## The minimum direct gaps of crystals of two elements

The table below lists the minimum direct gaps of 9 crystals of two elements, calculated with PBE0 in PySCF. Before these calculations were made, the crystal structures had been relaxed with a different method, PBE. Only the mean atomic mass stands apart from the calculated values, because it is determined by the formula.

| crystal | structure | mean atomic mass (u) | minimum direct gap (eV) |
|---|---|---|---|
| SrS | rock salt | 60 | 5.239 |
| SiSn | zinc blende | 73 | 1.899 |
| BP | wurtzite | 21 | 4.383 |
| AlSb | zinc blende | 74 | 2.788 |
| Li2Se | antifluorite | 31 | 4.989 |
| SiC | P6_3mc | 20 | 5.298 |
| K3Sb | P6_3/mmc | 60 | 1.501 |
| Si3As4 | P-43m | 55 | 1.718 |
| GaSb | wurtzite | 96 | 0.993 |

The table suggests that the minimum direct gap generally runs against the mean atomic mass: crystals whose mean atomic mass is higher mostly have a minimum direct gap that is smaller. The tendency does not hold for AlSb and K3Sb. With a higher mean atomic mass (74 u against 60 u), AlSb still has a larger minimum direct gap (2.788 eV against 1.501 eV). The 3 crystals that contain antimony have a mean minimum direct gap of 1.761 eV, while the remaining ones average 3.921 eV.